# Computed minimum direct gaps across crystals of space group R32

Using GPAW with HSE06@PBE, we obtained the minimum direct gaps of 7 crystals of space group R32, listed below. The crystal structures were relaxed beforehand with PBE. The mean atomic mass is not a calculated result but follows directly from the formula.

| crystal | minimum direct gap (eV) | mean atomic mass (u) |
|---|---|---|
| MgSiO3 | 6.987 | 20.08 |
| LaGa3B4O12 | 6.152 | 29.17 |
| MgHfAl2O6 | 5.551 | 35.28 |
| LaAl2BO6 | 4.835 | 29.97 |
| LaAl2BiO6 | 3.923 | 49.78 |
| YAl2InO6 | 3.778 | 35.37 |
| LaGa2BiO6 | 3.548 | 58.33 |

At the two ends of the minimum direct gap range sit MgSiO3, with 6.987 eV, and LaGa2BiO6, with 3.548 eV. The minimum direct gap and the mean atomic mass broadly move in opposite directions: where the minimum direct gap is larger, the mean atomic mass is mostly lower. An exception appears for MgHfAl2O6 and LaAl2BO6, where MgHfAl2O6 has the larger minimum direct gap (5.551 eV against 4.835 eV) but a higher mean atomic mass (35.28 u against 29.97 u).